Calculations with MACE-MPA-0 in MACE 0.3.16 gave formation energy and lattice parameter b for 9 crystals of space group Ima2 that contain boron. The table collects the results.

```
crystal,formation energy (eV/atom),b (Å)
FeCoB,-0.3048,5.0055
CoNiB,-0.2604,4.9497
FeNiB,-0.2494,5.0372
CoPtB,-0.1357,5.2285
FePtB,-0.1139,5.3591
CoPdB,-0.0750,5.2520
FePdB,-0.0703,5.3234
GaB3SbAs3,0.1972,7.2077
GePbB2C,0.4802,6.4217
```

The formation energy is highest for GePbB2C (0.4802 eV/atom). It is lowest for FeCoB (-0.3048 eV/atom). Crystals with a larger lattice parameter b mostly have a higher formation energy as well. The rule has exceptions.

The tendency fails for FeCoB and CoNiB. The lattice parameter b is 5.0055 Å for FeCoB and 4.9497 Å for CoNiB. The formation energy is -0.3048 eV/atom for FeCoB and -0.2604 eV/atom for CoNiB, so that of FeCoB is lower. In the table, 4 crystals contain cobalt. Their mean formation energy is -0.1940 eV/atom, against 0.0488 eV/atom for the rest.